Crystals of space group Im-3m, calculated densities

Calculations with PBE in VASP gave the densities of 9 crystals of space group Im-3m, which are listed here. The column of mean atomic mass follows from composition alone.

```
crystal  density (g/cm³)  mean atomic mass (u)
Al3Ru                4.3                    46
Li5Ta3               7.8                    72
Al6Ir                3.3                    51
InSb4                6.1                   120
MnSi4                3.7                    33
Ti4Al                3.6                    44
W6C                 14.3                   159
Sn4P                 5.8                   101
BeSe3                5.3                    61
```

Of the crystals listed, W6C has the highest density (14.3 g/cm³) and Al6Ir the lowest density (3.3 g/cm³). Where the density is higher, the mean atomic mass is usually higher as well. The tendency does not hold for MnSi4 and Al6Ir. The density of MnSi4 is higher, 3.7 g/cm³ against 3.3 g/cm³, but its mean atomic mass, 33 u, is lower than that of Al6Ir, 51 u. Al6Ir is less dense than MnSi4 because its atoms occupy more room (25.7 Å³ against 14.9 Å³). This outweighs its heavier atoms. For the 3 crystals that contain aluminium, the mean density is 3.7 g/cm³. For the remaining crystals it is 7.2 g/cm³.